## Volume per atom and density of crystals that contain nickel

For 11 crystals that contain nickel, the volume per atom and density were computed at the PET-OMat-S level with UPET. The results are collected in the table. The mean atomic mass given in the table is derived from the formula, not from the calculations.

\begin{tabular}{lrrr}
\hline
crystal & volume per atom (Å³) & density (g/cm³) & mean atomic mass (u) \\
\hline
NiCuF4 (Cmmm) & 11.559 & 4.7 & 33.04 \\
BaNiTeS (Pmm2) & 26.245 & 5.6 & 88.92 \\
AlNi (NiAs type) & 12.533 & 5.7 & 42.84 \\
NiP (Pbca) & 12.747 & 5.8 & 44.83 \\
Ni8Si5Ge3 (Cm) & 12.693 & 6.8 & 51.74 \\
MgGaNi2 (Heusler) & 12.907 & 6.8 & 52.85 \\
V6FeNi (Pm-3) & 12.613 & 6.9 & 52.52 \\
LaGaNi4 (P-6m2) & 14.968 & 8.2 & 73.90 \\
NiCu3 (Fm-3m) & 11.522 & 9.0 & 62.33 \\
Ni4CuAgSb2 (P4/mmm) & 14.157 & 9.5 & 81.21 \\
NiAg3 (Cu3Au type) & 15.960 & 9.9 & 95.58 \\
\hline
\end{tabular}

Where the mean atomic mass is higher, the volume per atom is, as a rule, larger too. Against this trend, the volume per atom of NiCu3 (11.522 Å³) is smaller than that of NiP (12.747 Å³), even though the mean atomic mass of NiCu3 (62.33 u) is higher than that of NiP (44.83 u).